# A look at bulk modulus and lattice parameter a in crystals of space group Fm-3m that contain hydrogen

Here are 6 crystals of space group Fm-3m that contain hydrogen with their bulk modulus and lattice parameter a. Every value comes from a PBE calculation run in VASP 6.6.1.

| crystal | bulk modulus (GPa) | a (Å) |
|---|---|---|
| Rb2KScH6 | 19.05 | 9.1945 |
| Ca2RuH6 | 57.32 | 7.2179 |
| Cs2KScH6 | 17.10 | 9.3952 |
| FePb2H6 | 52.83 | 7.4060 |
| Ca2OsH6 | 59.26 | 7.2398 |
| Ca2FeH6 | 59.84 | 7.0226 |

No crystal in the table exceeds the bulk modulus of Ca2FeH6, at 59.84 GPa, and none falls below that of Cs2KScH6, at 17.10 GPa. There is a clear tendency here for a larger lattice parameter a to come with a lower bulk modulus. Not every crystal fits. Ca2OsH6 has a lattice parameter a of 7.2398 Å and Ca2RuH6 one of 7.2179 Å, so the lattice parameter a of Ca2OsH6 is larger. Yet the bulk modulus of Ca2OsH6 is higher: 59.26 GPa against 57.32 GPa.